Defect formation energy and maximum shift of a host atom of point defects in crystals that contain magnesium

The values in the following table are defect formation energy and maximum shift of a host atom for 9 point defects in crystals that contain magnesium, all computed with SevenNet-l3i5 in SevenNet.

```
crystal   crystal structure                                                                                         defect  defect formation energy (eV)  max. shift of a host atom (Å)
CaMgO2                 R-3m                                                               O interstitial, cell of 29 atoms                          1.61                          0.742
MgZn4O5                 R3m                                                              Zn interstitial, cell of 31 atoms                          3.09                          0.710
Mg2SnS3                Immm                                                      S vacancy (site 2 of 2), cell of 29 atoms                          2.18                          0.470
Mg3Sb2P4              P-43m                                                     Sb vacancy (site 1 of 2), cell of 35 atoms                         -1.41                          0.277
MgZnO2                 P3m1  O vacancy (next to 1 Mg and 3 Zn), +1.5% biaxial strain in the (0001) plane, cell of 35 atoms                          4.58                          0.233
Mg2Mn2N              P4/mmm                                                    Mn vacancy (10-fold site), cell of 29 atoms                          1.05                          0.232
MgCd5S6                P3m1                                                            Cd-on-Mg antisite, cell of 48 atoms                          1.52                          0.103
Mg7Zn                 P-6m2                                                     Mg vacancy (site 3 of 3), cell of 71 atoms                          0.56                          0.040
Mg5ZnO6                Cmmm                                              Zn-on-Mg antisite (site 2 of 3), cell of 24 atoms                          2.79                          0.032
```

Knowing the defect formation energy of a crystal here says little about its maximum shift of a host atom. The largest maximum shift of a host atom in the table belongs to the O interstitial in CaMgO2 (0.742 Å), the smallest to the Zn-on-Mg antisite in Mg5ZnO6 (0.032 Å).

For the defect energies, the defects are neutral and the pure elements serve as the source and sink of atoms.